Crystals of space group I4/mmm that contain oxygen: calculated minimum direct gap and lattice parameter a

For each of 11 crystals of space group I4/mmm that contain oxygen, we calculated the minimum direct gap and lattice parameter a with optB88-vdW, using CP2K.

\begin{tabular}{lrr}
\hline
crystal & minimum direct gap (eV) & a (Å) \\
\hline
Ba2PbO4 & 1.4 & 4.38 \\
Ba2TiO4 & 2.0 & 4.04 \\
Sn2Pb3O7 & 2.0 & 4.15 \\
Sr2TiO4 & 2.2 & 3.91 \\
BaO2 & 2.5 & 3.83 \\
Ba2SnO4 & 2.5 & 4.23 \\
Ba2ZrO4 & 3.3 & 4.22 \\
Ba3Zr2O7 & 3.3 & 4.23 \\
Sr2ZrO4 & 3.4 & 4.14 \\
Ba2HfO4 & 3.7 & 4.17 \\
Sr2HfO4 & 4.0 & 4.08 \\
\hline
\end{tabular}

No clear relation between lattice parameter a and minimum direct gap shows up in this table. Moving down the group in Sr2TiO4 3.91 Å, Sr2ZrO4 4.14 Å, Sr2HfO4 4.08 Å, the lattice parameter a does not follow a single direction.